**Table of minimum direct gaps for crystals that contain aluminium**

The table lists the minimum direct gaps of 15 crystals that contain aluminium, calculated with AM05 in Elk. Before these calculations, all structures had been relaxed with r2SCAN. Mean atomic masses are taken from the formulas, while all other values are calculated.

```
crystal,structure,minimum direct gap (eV),mean atomic mass (u)
AlP,zinc blende,3.2,28.98
AlP,wurtzite,2.4,28.98
ScAl2InN4,P2/m,1.8,33.72
AlP,P4_2/mnm,1.8,28.98
GaAlP2,P3m1,1.6,39.66
AlAgS2,P-4m2,1.6,49.74
Al2AsP,Pmn2_1,1.4,39.96
AlGa2As3,I-4m2,0.9,65.20
AlAgSe2,P-4m2,0.8,73.20
GaAlAs2,P3m1,0.7,61.64
Al4SbAs3,P-43m,0.7,56.81
Al3SbAs2,P3m1,0.6,58.76
AlAgTe2,P-4m2,0.6,97.51
AlGa2Sb3,I-4m2,0.4,88.62
GaAlSb2,P3m1,0.2,85.06
```

The largest minimum direct gap in the table belongs to AlP (zinc blende) (3.2 eV), the smallest to GaAlSb2 (0.2 eV). As a tendency, mean atomic mass and minimum direct gap move in opposite directions across these crystals. The tendency does not hold for AlAgSe2 and Al3SbAs2. With 73.20 u against 58.76 u, AlAgSe2 leads in mean atomic mass, while its minimum direct gap of 0.8 eV is larger than the 0.6 eV of Al3SbAs2. The 5 crystals that contain phosphorus have a mean minimum direct gap of 2.1 eV, the others a mean of 0.8 eV.